**Crystals that contain magnesium: band gap and effective hole mass**

Below are the band gap and effective hole mass of 15 crystals that contain magnesium, all computed with PBE using SIESTA. The geometries used here were relaxed with r2SCAN beforehand.

```
crystal         structure  band gap (eV)  hole mass (mₑ)
MgZnCd6Hg2Se10         P1          0.534            0.16
MgCd3HgSe5             Cm          0.649            0.19
MgGe2SnN4              Cm          0.849            0.82
MgGeO2               R-3m          0.948            0.49
Mg3Zn2Cd3O8          Pmm2          0.978            1.97
MgCdGeSnO6             R3          1.588            2.08
Cs2MgPbBr6         P4/mmm          2.066            0.20
MgZnO2               Pmmn          2.205            1.31
Mg5ZnTe6             P31m          2.306            0.41
MgGeN2               R-3m          2.418            0.68
MgCdSiGeO6             R3          2.686            2.17
MgHfCdGeO6             R3          3.056            2.12
MgZrCdGeO6             R3          3.126            2.03
Mg2TiGeO6              R3          3.249            1.54
Mg2SiSnO6              R3          3.664            2.09
```

Mg2SiSnO6 tops the table in band gap with 3.664 eV, while MgZnCd6Hg2Se10 is at the bottom with 0.534 eV. Where the effective hole mass is larger, the band gap is usually larger too. Not all crystals follow this. MgGe2SnN4 has a larger effective hole mass than Cs2MgPbBr6 (0.82 mₑ against 0.20 mₑ) but a smaller band gap (0.849 eV against 2.066 eV). Averaged over the 9 crystals that contain oxygen, the band gap is 2.389 eV. For the others it is 1.470 eV. Compare MgCdGeSnO6 and Mg2SiSnO6: nearly equal effective hole mass (2.08 mₑ, 2.09 mₑ), clearly different band gap (1.588 eV, 3.664 eV). Band gaps from PBE are usually smaller than measured ones.